**Crystals that contain titanium: density, mean nearest-neighbour distance and maximum zone-centre phonon frequency without LO shift**

Here we collect 9 crystals that contain titanium. For each one the table gives the density, mean nearest-neighbour distance and maximum zone-centre phonon frequency without LO shift, calculated with PET-OMat-S using UPET.

```
crystal             density (g/cm³)  mean nearest-neighbour distance (Å)  max. phonon at Γ, no LO shift (cm⁻¹)
TiPt4Mo (F-43m)               15.45                                 2.75                                   294
ZrHf2TiN4 (I4/mmm)            10.11                                 2.23                                   522
Zr2TiTaN2 (Amm2)               8.34                                 2.16                                   558
TiCo2Mo (Heusler)              8.06                                 2.60                                   232
Ti2RuMo (Heusler)              8.00                                 2.70                                   258
Li2ScTiRh4 (R-3m)              7.59                                 2.58                                   422
TiO2 (Pa-3)                    4.51                                 2.00                                   656
TiVO4 (Pnc2)                   4.35                                 1.90                                   750
SrTi2Si2 (P4mm)                2.90                                 2.61                                   408
```

The highest maximum zone-centre phonon frequency without LO shift in the table belongs to TiVO4 (750 cm⁻¹). The lowest maximum zone-centre phonon frequency without LO shift belongs to TiCo2Mo (232 cm⁻¹). On the whole, a larger mean nearest-neighbour distance goes with a lower maximum zone-centre phonon frequency without LO shift in this table. Expect some exceptions. An example that breaks the pattern: TiPt4Mo (mean nearest-neighbour distance 2.75 Å, maximum zone-centre phonon frequency without LO shift 294 cm⁻¹) and TiCo2Mo (mean nearest-neighbour distance 2.60 Å, maximum zone-centre phonon frequency without LO shift 232 cm⁻¹). Although the mean nearest-neighbour distance of TiPt4Mo is larger, its maximum zone-centre phonon frequency without LO shift is higher.